**A table of crystals that contain cobalt with their densities of states at the Fermi level**

Calculations with PBE in VASP 6.6.1 give the densities of states at the Fermi level for the 8 crystals that contain cobalt in the table below. Before these calculations, the structures were relaxed with a different method, PBEsol. The mean atomic mass column is read off the formula of each crystal and was not calculated.

| crystal | mean atomic mass (u) | DOS at the Fermi level (states/eV per atom) |
|---|---|---|
| FeCo2Ni3 (C2/m) | 58.30 | 1.041 |
| Ta3Co3SiGe2 (P-6) | 99.22 | 0.716 |
| CoPdSi2 (P2_1) | 55.38 | 0.442 |
| CrCoSb4 (P2/m) | 99.66 | 0.418 |
| CoPdRuSi6 (I4mm) | 48.33 | 0.393 |
| CoPtRuSi6 (I4mm) | 58.18 | 0.384 |
| CoIr3Sn4 (R3) | 138.80 | 0.201 |
| CoB (Pnma) | 34.87 | 0.105 |

The density of states at the Fermi level is highest for FeCo2Ni3, at 1.041 states/eV per atom, and lowest for CoB, at 0.105 states/eV per atom. In this table, the mean atomic mass and the density of states at the Fermi level show no clear relation to each other. FeCo2Ni3 and CoPtRuSi6 have nearly the same mean atomic mass, 58.30 u and 58.18 u, but clearly different densities of states at the Fermi level: 1.041 states/eV per atom and 0.384 states/eV per atom.